**Calculated density, volume per atom and band gap of crystals that contain phosphorus**

We calculated the density, volume per atom and band gap of 6 crystals that contain phosphorus with SCAN+rVV10, using VASP 6.6.1, and collected the results in the table below. Unlike the other columns, the mean atomic mass is simply worked out from the formula.

| crystal | structure | density (g/cm³) | mean atomic mass (u) | volume per atom (Å³) | band gap (eV) |
|---|---|---|---|---|---|
| TaP | I4_1md | 11.383 | 105.96 | 15.46 | 0.0 |
| Mo3As2P | P-62c | 8.499 | 78.11 | 15.26 | 0.0 |
| Al4InSb4P | I-4 | 4.397 | 74.08 | 27.98 | 1.4 |
| CdGeP2 | I-42d | 4.622 | 61.75 | 22.19 | 1.2 |
| AlSiP | P3m1 | 2.345 | 28.68 | 20.30 | 1.3 |
| AlBPN | Pmc2_1 | 3.224 | 20.69 | 10.66 | 0.0 |

As a rule of thumb for this table, the larger the band gap, the larger the volume per atom, although the trend is not strict. For AlSiP against CdGeP2 it works the other way: the larger band gap belongs to AlSiP (1.3 eV against 1.2 eV), but the volume per atom of AlSiP is smaller (20.30 Å³ against 22.19 Å³).